The table below lists 13 crystals that contain titanium. For each crystal it gives the minimum direct gap, density, formation energy and mean nearest-neighbour distance. All values were calculated with r2SCAN+D3(BJ) in VASP.

```
crystal	structure	minimum direct gap (eV)	density (g/cm³)	formation energy (eV/atom)	mean nearest-neighbour distance (Å)
TiSnS4	P-6m2	0.7	3.89	-0.8040	2.5238
TiSnSe4	P-3m1	0.4	5.51	-0.8424	2.6315
TiSnSeS3	P3m1	0.4	4.32	-0.9877	2.5229
TiSnS4	P3m1	0.8	3.84	-1.0474	2.4935
ZrTiS6	Pm	0.9	3.51	-1.3640	2.2865
TiPbBr6	P312	1.7	4.59	-1.4190	2.5804
Hf2TiSe6	P-3m1	0.4	6.74	-1.4647	2.6267
Hf2TiSe6	C2/m	0.3	6.74	-1.4669	2.6051
Hf2TiSe5S	P3m1	0.4	6.51	-1.5212	2.5978
TiBr4	C2/c	2.1	4.17	-1.5628	2.4142
ZrHf2TiSe6S2	Cm	0.3	6.02	-1.5732	2.5817
Hf2TiSe3S3	Cm	0.6	6.01	-1.6286	2.5226
HfTiS4	P3m1	0.8	4.68	-1.7084	2.4790
```

Let us start with the mean nearest-neighbour distance. TiSnSe4 has the largest mean nearest-neighbour distance in the table, at 2.6315 Å. ZrTiS6 has the smallest, at 2.2865 Å. A pattern appears when we sort by density. As the density becomes higher, the mean nearest-neighbour distance mostly becomes larger. Some crystals may break the pattern. Take HfTiS4 and TiSnS4 (P-6m2) as a counterexample. Their density values are 4.68 g/cm³ and 3.89 g/cm³. Their mean nearest-neighbour distance values are 2.4790 Å and 2.5238 Å. So HfTiS4 has the higher density, but its mean nearest-neighbour distance is smaller. Hf2TiSe5S and TiSnSe4 give a further exception. Look first at the density. Hf2TiSe5S has 6.51 g/cm³, and TiSnSe4 has 5.51 g/cm³. Now look at the mean nearest-neighbour distance. Hf2TiSe5S has 2.5978 Å, and TiSnSe4 has 2.6315 Å. So the mean nearest-neighbour distance of Hf2TiSe5S is smaller, even though its density is higher.